### Calculated ionisation energy, electron affinity and minimum direct gap of films with (110) faces

Using VASP 6.6.1 with RPBE, I calculated the ionisation energy, electron affinity and minimum direct gap of 11 films with (110) faces, and these are the values. I used structures that had been relaxed beforehand with PBEsol.

<table>
<tr><th>crystal</th><th>crystal structure</th><th>film</th><th>ionisation energy (eV)</th><th>electron affinity (eV)</th><th>minimum direct gap (eV)</th></tr>
<tr><td>PbCl2(110)</td><td>fluorite</td><td>9.8 Å</td><td>6.610</td><td>2.97</td><td>3.826</td></tr>
<tr><td>LiAgCl2(110)</td><td>P4/mmm</td><td>10.7 Å</td><td>4.931</td><td>3.32</td><td>2.880</td></tr>
<tr><td>GeS2(110)</td><td>I-42d</td><td>9.8 Å</td><td>6.575</td><td>4.50</td><td>2.075</td></tr>
<tr><td>AlSb(110)</td><td>zinc blende</td><td>8.7 Å</td><td>4.784</td><td>4.06</td><td>1.266</td></tr>
<tr><td>Cd3Te2Se(110)</td><td>–</td><td>14 Å, Se at the surface</td><td>5.258</td><td>4.09</td><td>1.167</td></tr>
<tr><td>Cd3Te2S(110)</td><td>–</td><td>14 Å, S at the surface</td><td>5.239</td><td>4.23</td><td>1.010</td></tr>
<tr><td>GaAs(110)</td><td>zinc blende</td><td>14.1 Å</td><td>4.810</td><td>3.98</td><td>0.998</td></tr>
<tr><td>SnO2(110)</td><td>rutile</td><td>10.1 Å</td><td>7.084</td><td>6.22</td><td>0.912</td></tr>
<tr><td>TiSnS4(110)</td><td>Imma</td><td>7.5 Å</td><td>5.990</td><td>5.32</td><td>0.676</td></tr>
<tr><td>AlAs(110)</td><td>zinc blende</td><td>6.0 Å</td><td>5.269</td><td>4.98</td><td>0.574</td></tr>
<tr><td>WSiO4(110)</td><td>I4_1md</td><td>8.7 Å</td><td>4.646</td><td>4.25</td><td>0.402</td></tr>
</table>

At the top of the range in minimum direct gap is PbCl2(110) with 3.826 eV, at the bottom WSiO4(110) with 0.402 eV. Most crystals with a larger minimum direct gap have a smaller electron affinity. An exception to this tendency: GeS2(110) has a minimum direct gap of 2.075 eV, above the 0.998 eV of GaAs(110), but its electron affinity (4.50 eV) is larger than that of GaAs(110) (3.98 eV).